This table summarises the density and minimum optical phonon frequency of 10 crystals that contain oxygen. The values are not measured but were calculated with AM05 in Quantum ESPRESSO.

```
crystal                    density (g/cm³)  min. optical phonon at Γ (cm⁻¹)
BaTiO3 (R3m)                         5.979                            163.3
PdO (P4_2/mmc)                       8.145                            154.3
PtO (P4_2/mmc)                      13.785                            134.6
LaScO3 (P3m1)                        5.618                            130.2
BaGeO3 (Amm2)                        6.030                             93.0
BaZrO3 (cubic perovskite)            6.218                             92.8
CsNbO3 (P4mm)                        5.059                             82.2
Sc2SeO2 (I4/mmm)                     4.599                             28.8
NbAlO4 (P-4m2)                       5.185                             24.4
CaSnO3 (cubic perovskite)            5.248                           -144.8
```

In general, the density increases with the minimum optical phonon frequency, although the correspondence is not strict. BaTiO3 departs from this tendency. Its minimum optical phonon frequency is higher than that of PtO (163.3 cm⁻¹ against 134.6 cm⁻¹), yet its density is lower (5.979 g/cm³ against 13.785 g/cm³). At the extremes of the table are PtO, whose density of 13.785 g/cm³ is the highest density listed, and Sc2SeO2, whose density of 4.599 g/cm³ is the lowest density.

Where the table lists a negative phonon frequency, the frequency is in fact imaginary, and the structure cannot be regarded as stable in this form.